**Density and volume per atom for a set of crystals that contain lead**

This table holds 11 crystals that contain lead. Each row gives the density and volume per atom, calculated with PET-OMAD-S in UPET.

| crystal | density (g/cm³) | volume per atom (Å³) |
|---|---|---|
| Ta3Pb (Pm-3n) | 16.7 | 18.6 |
| BaPbO3 (Imma) | 8.2 | 15.8 |
| MgPb (R-3m) | 7.5 | 25.5 |
| ScTaGe3Pb (C2) | 9.8 | 18.4 |
| Pb3Te2Se (Immm) | 8.3 | 31.8 |
| SiPbC2 (R3m) | 7.7 | 14.0 |
| Ba4Sn5PbO15 (P4/mmm) | 7.6 | 13.9 |
| AuPdPb4 (I422) | 13.0 | 24.2 |
| VPbS3 (cubic perovskite) | 6.1 | 19.3 |
| Cd4PbSeS4 (I-4m2) | 5.3 | 27.2 |
| PbSb (WC type) | 9.7 | 28.2 |

Compare the density with the volume per atom. No clear trend links them in this set. We compute density as mean atomic mass over volume per atom. Mass in u divided by volume in Å³, times 1.6605, gives g/cm³.